**Calculated band gap and electron affinity for films with (001) faces that contain oxygen**

Calculated data: band gap and electron affinity of 9 films with (001) faces that contain oxygen. Method: LDA. Program: GPAW 26.7.0. Before these calculations, all structures had been relaxed with PBEsol.

```
crystal        crystal structure                     film  band gap (eV)  electron affinity (eV)
GeO2(001)                 rutile                    8.7 Å          0.558                    6.75
Zr3Se2O4(001)                  –   8 Å, Se at the surface          0.719                    5.33
In2O3(001)                  C2/c                   10.6 Å          1.311                    5.33
SiO2(001)               P4_32_12                    7.0 Å          3.557                    4.77
Hf2SeO3(001)                   –  10 Å, Se at the surface          2.015                    4.42
LiGaO2(001)             P4_12_12                    9.6 Å          2.609                    4.05
ZrO2(001)                 P2_1/c                    5.2 Å          3.666                    3.77
HfO2(001)                 P2_1/c                    5.2 Å          4.176                    3.30
CaMgO4(001)               P2_1/c                    5.2 Å          3.100                    1.89
```

The electron affinity of GeO2(001) is 6.75 eV, the largest here. The electron affinity of CaMgO4(001) is 1.89 eV, the smallest here. There is a tendency here. Crystals with a larger electron affinity usually have a smaller band gap. An example that breaks the trend is SiO2(001), whose electron affinity of 4.77 eV is larger than the 4.05 eV of LiGaO2(001), but whose band gap of 3.557 eV is larger than the 2.609 eV of LiGaO2(001).